## Crystals that contain tin and their calculated mean nearest-neighbour distance and effective hole mass

We consider 15 crystals that contain tin. Their mean nearest-neighbour distance and effective hole mass, given in the table, are results of r2SCAN calculations carried out in VASP. The mean atomic mass in the table is not a result of the calculations. It follows directly from the chemical formula.

```
crystal            structure  mean atomic mass (u)  mean nearest-neighbour distance (Å)  hole mass (mₑ)
CaHf2SnO6               Amm2                  61.2                                 2.06           0.772
Si2SnPbO8               Imm2                  42.5                                 1.81           1.530
Si6SnC5                 P31m                  28.9                                 1.85           0.474
CsSnI3      cubic perovskite                 126.5                                 3.38           0.046
NaYSn2O6              P4/mmm                  44.5                                 2.16           1.621
TiSnO3                  I4/m                  42.9                                 1.90           0.782
Si5Ge2SnC4                R3                  37.7                                 2.01           0.396
Cs3SnPb2I9             P-3m1                 138.3                                 3.40           0.116
SnH5CI3N2               Amm2                  45.4                                 1.69           0.115
Na2WSnO6                 R-3                  44.5                                 2.02           3.132
Si10GeSn                  Pm                  39.3                                 2.38           0.255
ZrHf2SnS8              I-42m                  68.6                                 2.48           0.656
TiSnCl6                Fm-3m                  47.4                                 2.40           0.333
Si2Sn3                    Cm                  82.5                                 2.57           0.073
CsSnIBr2              P4/mmm                 107.7                                 3.21           0.056
```

In most cases, the crystals whose mean atomic mass is higher are also those whose mean nearest-neighbour distance is larger. One exception is SnH5CI3N2. Its mean atomic mass of 45.4 u exceeds the 39.3 u of Si10GeSn, while its mean nearest-neighbour distance, at 1.69 Å, is smaller than that of Si10GeSn, at 2.38 Å. The mean nearest-neighbour distance ranges from 1.69 Å for SnH5CI3N2 to 3.40 Å for Cs3SnPb2I9.